Crystals of three elements compared by Drude plasma energy and shear modulus

For 13 crystals of three elements, the Drude plasma energy and shear modulus were calculated with PBE in VASP 6.6.1, and the results are collected below.

```
crystal      structure  Drude plasma energy (eV)  shear modulus (GPa)
WSiGe             I4mm                       2.7               154.82
LiNi3C           Pm-3m                       3.1                50.75
HfTiC2          P4/mmm                       3.5               177.08
Al3AsN2           P3m1                       4.1                47.18
TiNbRu2        Heusler                       4.5                67.84
YZn2Cu         Heusler                       4.5                16.71
Al2NiRh         P4/mmm                       5.2                78.00
Al2AsP            R-3m                       5.4                47.95
Al3Ni2Rh         P-3m1                       6.1                50.27
MgAuSn    half-Heusler                       6.4                27.07
Ni2AgSn        Heusler                       6.4                30.95
Zr2HfN3           Immm                       7.9               151.83
Nb2CN           P4/mmm                       8.3               177.37
```

The shear modulus does not follow the Drude plasma energy in any clear way here. The highest Drude plasma energy belongs to Nb2CN (8.3 eV) and the lowest to WSiGe (2.7 eV). Among the crystals, 3 contain nitrogen. Their Drude plasma energy averages 6.8 eV, while that of the others averages 4.8 eV.